# Table of band gap and effective electron mass for crystals of space group P3m1

The data set covers 10 crystals of space group P3m1. For each crystal it gives band gap and effective electron mass, calculated with optB88-vdW using VASP 6.6.1. Geometries were taken from a PBEsol relaxation done beforehand.

\begin{tabular}{lrr}
\hline
crystal & band gap (eV) & electron mass (mₑ) \\
\hline
Cd6Te5Se & 0.355 & 0.050 \\
ZnCdSe2 & 0.654 & 0.070 \\
Zn6Te5Se & 0.656 & 0.107 \\
MgCdSe2 & 1.329 & 0.125 \\
MgGePN & 1.374 & 0.313 \\
CdPbSe2 & 0.840 & 0.340 \\
CsRbHfF6 & 7.425 & 0.586 \\
CsRbSnF6 & 5.551 & 0.674 \\
Ba2NiPtO6 & 0.804 & 1.857 \\
CsRbZrF6 & 7.079 & 3.572 \\
\hline
\end{tabular}

- The effective electron mass ranges from 0.050 mₑ for Cd6Te5Se to 3.572 mₑ for CsRbZrF6.
- Where the effective electron mass is larger, the band gap is usually larger too.
- Ba2NiPtO6 and MgGePN run against this tendency. The effective electron mass of Ba2NiPtO6 is larger, at 1.857 mₑ against 0.313 mₑ. Yet its band gap is smaller, at 0.804 eV against 1.374 eV.
- The 5 crystals that contain selenium have a mean effective electron mass of 0.138 mₑ. The others have a mean of 1.400 mₑ.